Let's look at 8 crystals of space group P3. We use SevenNet 0.13.0 with SevenNet-l3i5+D3(BJ) to calculate their mean nearest-neighbour distance and lattice parameter c, and the table sums them up.

| crystal | mean nearest-neighbour distance (Å) | c (Å) |
|---|---|---|
| AlGaIn4N6 | 2.010 | 5.5642 |
| GaIn4BN6 | 1.874 | 5.4364 |
| Li6SiSn2F18 | 1.907 | 4.6183 |
| K4TaSbO6 | 2.187 | 6.4697 |
| ScGaIn4N6 | 2.066 | 5.6096 |
| Li6Si2SnF18 | 1.840 | 4.5923 |
| YGaIn4N6 | 2.091 | 5.6384 |
| ZnI2O6 | 1.873 | 4.7808 |

If we compare any two crystals, the one with the larger mean nearest-neighbour distance most often has the larger lattice parameter c as well. Li6SiSn2F18 breaks this: its mean nearest-neighbour distance is 1.907 Å against 1.874 Å for GaIn4BN6, so it has the larger mean nearest-neighbour distance, yet its lattice parameter c of 4.6183 Å is smaller than the 5.4364 Å of GaIn4BN6. The mean nearest-neighbour distance runs from 1.840 Å for Li6Si2SnF18 up to 2.187 Å for K4TaSbO6. Keep in mind that calculations like these cannot show whether every one of these crystals can be made. Some exist only on paper.